Calculations with EAM in LAMMPS were performed for 11 crystals of space group Pmmm that contain platinum, and the resulting transverse speed of sound and lattice parameter a are collected in the table below.

| crystal | transverse speed of sound (km/s) | a (Å) |
|---|---|---|
| Fe2CoNi2Pt3 | 1.8 | 3.71 |
| Co3Ni7PdPt | 2.5 | 3.63 |
| FeCoPdPt | 2.1 | 3.61 |
| CoCuPdPt | 2.1 | 3.61 |
| FeCoNi2Pt4 | 1.9 | 3.60 |
| CoNiPdPt | 2.1 | 3.59 |
| TaCuAgPt | 1.6 | 2.85 |
| Fe6Co5Pt | 2.7 | 2.84 |
| Fe3Pd4Pt | 2.2 | 2.68 |
| Co2NiPt | 2.1 | 2.57 |
| Co2CuPt | 2.0 | 2.57 |

No clear relation between the lattice parameter a and the transverse speed of sound is seen in this table. Co3Ni7PdPt and FeCoNi2Pt4 have nearly the same lattice parameter a (3.63 Å and 3.60 Å), but clearly different values of the transverse speed of sound (2.5 km/s and 1.9 km/s).